### Work function and density of states near the Fermi level of films that contain copper

The table lists work function and density of states near the Fermi level for 8 films that contain copper, all computed with PW91 in VASP. The structures were relaxed with PBE beforehand.

\begin{tabular}{lrrrr}
\hline
crystal & crystal structure & film & work function (eV) & DOS within 0.2 eV of the Fermi level (states/eV per atom) \\
\hline
In3Cu5O4(100) & P2 & 9.0 Å & 3.7 & 0.07 \\
Ba2YCu3O6(101) & P4/mmm & 3.7 Å & 4.1 & 1.04 \\
MgAl2Cu(001) & Cmcm & 3.6 Å & 4.1 & 0.83 \\
TiAlCu2(110) & P4mm & 10.3 Å & 4.3 & 0.77 \\
Co5Cu2(001) & – & 12 Å, Cu at the surface & 4.6 & 1.08 \\
CoCuAs4(110) & P-1 & 11.6 Å & 4.8 & 0.53 \\
CuPt(10-10) & R-3m & 6.3 Å & 5.2 & 0.84 \\
CuO(101) & P4\_2/mmc & 10.2 Å & 5.5 & 0.63 \\
\hline
\end{tabular}

In this set, the density of states near the Fermi level shows no clear trend with the work function.